Calculations with LDA in GPAW supply the ionisation energy and minimum direct gap of 10 films with (010) faces, and these values make up the table below.

```
crystal          crystal structure                     film  ionisation energy (eV)  minimum direct gap (eV)
ZrHfO4(010)                   Pmmn                    7.1 Å                    6.07                      3.6
Si2N2O(010)                 Cmc2_1                    5.5 Å                    6.58                      2.8
MgZn2S3(010)                    Cm                   17.2 Å                    6.12                      2.5
Zn3SeS2(010)                    Cc                   17.2 Å                    6.03                      2.0
Ga2S3(010)                      Cc                   12.6 Å                    6.56                      1.9
ZrPbS3(010)                   Pnma                    5.6 Å                    5.67                      1.5
Sb4Te3Se3(010)                  Cm                    4.1 Å                    5.00                      1.2
GeSnTe2(010)                    Cm                    6.4 Å                    4.67                      0.4
ZnHg2Te2Se(010)                  –  13 Å, Se at the surface                    5.20                      0.4
Pt3Se4S2(010)                   Cm                    3.7 Å                    4.88                      0.4
```

Of the crystals in the table, Si2N2O(010) has the highest ionisation energy, at 6.58 eV, and GeSnTe2(010) the lowest, at 4.67 eV. On the whole, crystals with a larger minimum direct gap also have a higher ionisation energy. Consider, as a counterexample, ZrHfO4(010) and Ga2S3(010). The minimum direct gap is 3.6 eV for ZrHfO4(010) and 1.9 eV for Ga2S3(010), whereas the ionisation energy is 6.07 eV and 6.56 eV, so the ionisation energy of ZrHfO4(010) is lower despite its larger minimum direct gap. For the 3 crystals that contain tellurium, the mean ionisation energy amounts to 4.96 eV, compared with 5.99 eV for the remainder of the table.